The substitution energy, change in volume per atom and distance to the site's neighbours given here for 17 zinc-doped crystals came from MACE-MPA-0+D3(BJ) calculations run in MACE 0.3.16.

\begin{tabular}{lrrrrr}
\hline
crystal & crystal structure & defect & substitution energy (eV) & change in volume (\%) & mean distance to neighbours (Å) \\
\hline
InTe & P6\_3/mmc & Zn-doped, cell of 32 atoms & 0.29 & -0.51 & 2.6681 \\
GaIn3P4 & P-43m & Zn-doped, cell of 32 atoms & 0.30 & -0.29 & 2.4003 \\
GaIn3Se2S2 & P3m1 & Zn-doped, −3\% biaxial strain in the (0001) plane, cell of 32 atoms & 0.72 & 0.01 & 2.5003 \\
AlGa3As2P2 & Cm & Zn-doped, cell of 32 atoms & 0.72 & 0.10 & 2.3861 \\
CuInS2 & P6\_3/mmc & Zn-doped, cell of 32 atoms & -0.20 & 0.25 & 2.1226 \\
Al2AsP & P3m1 & Zn-doped, cell of 36 atoms & 1.11 & 0.25 & 2.4348 \\
GaAlP2 & P-4m2 & Zn-doped, cell of 32 atoms & 0.68 & 0.26 & 2.3554 \\
Ga4Te3S & Cm & Zn-doped, cell of 32 atoms & 0.42 & 0.27 & 2.5938 \\
AlGaO3 & R3 & Zn-doped, cell of 40 atoms & 4.91 & 0.27 & 2.1702 \\
AlGaIn2O6 & Cm & Zn-doped, cell of 30 atoms & 0.68 & 0.34 & 1.9455 \\
Al2In3As4N & R3m & Zn-doped, cell of 30 atoms & 0.79 & 0.43 & 2.4521 \\
YGaO3 & Pnma & Zn-doped, cell of 40 atoms & 2.29 & 0.65 & 2.0807 \\
Ga3InSe3S & P3m1 & Zn-doped, cell of 32 atoms & 0.53 & 0.73 & 2.5222 \\
Al2GaInN4 & I-4 & Zn-doped, cell of 32 atoms & 3.49 & 0.94 & 2.0296 \\
Al2O3 & R-3c & Zn-doped, cell of 40 atoms & 5.22 & 1.61 & 2.0581 \\
TaAlO4 & I4\_1md & Zn-doped, cell of 36 atoms & 5.21 & 2.22 & 2.0799 \\
AlPO4 & C222\_1 & Zn-doped, cell of 24 atoms & 5.89 & 6.72 & 1.9374 \\
\hline
\end{tabular}

A larger change in volume per atom tended to go with a higher substitution energy in this table. An example that did not follow was Zn-doped Ga3InSe3S against Zn-doped Al2AsP. The change in volume per atom was 0.73 % for Zn-doped Ga3InSe3S and 0.25 % for Zn-doped Al2AsP, yet the substitution energy of Zn-doped Ga3InSe3S (0.53 eV) was lower than that of Zn-doped Al2AsP (1.11 eV). Averaged over the 6 crystals that contain oxygen, the change in volume per atom was 1.97 %. For the remaining crystals the mean was 0.22 %. Of all entries, Zn-doped AlPO4 had the largest change in volume per atom, at 6.72 %, and Zn-doped InTe the smallest, at -0.51 %.